## Calculated formation energy, minimum optical phonon frequency, maximum zone-centre phonon frequency without LO shift and mean nearest-neighbour distance of crystals of space group R3m

I calculated formation energy, minimum optical phonon frequency, maximum zone-centre phonon frequency without LO shift and mean nearest-neighbour distance for 7 crystals of space group R3m with PET-OMat-S+D3(BJ), using UPET 0.3.1. The results are collected in the table below.

| crystal | formation energy (eV/atom) | min. optical phonon at Γ (cm⁻¹) | max. phonon at Γ, no LO shift (cm⁻¹) | mean nearest-neighbour distance (Å) |
|---|---|---|---|---|
| Si7SnC8 | -0.1053 | 79.55 | 934 | 1.89 |
| Y2GaInN4 | -0.9216 | -52.08 | 594 | 2.31 |
| MoS2 | -1.0100 | 283.67 | 452 | 2.40 |
| Al4GaAs5 | -0.3856 | 46.33 | 388 | 2.45 |
| Sc4CdAs4S | -0.7846 | 12.89 | 369 | 2.57 |
| ScSb3Te3Se3 | -0.4640 | 22.41 | 255 | 2.88 |
| CdHgAsBr | -0.2330 | 10.97 | 206 | 2.65 |

The maximum zone-centre phonon frequency without LO shift and the formation energy do not appear to be related in any clear way here. The highest formation energy in the table belongs to Si7SnC8 (-0.1053 eV/atom), the lowest to MoS2 (-1.0100 eV/atom).

I record imaginary phonon frequencies in the table with a negative sign. Such a frequency means that the structure, as given, is not stable.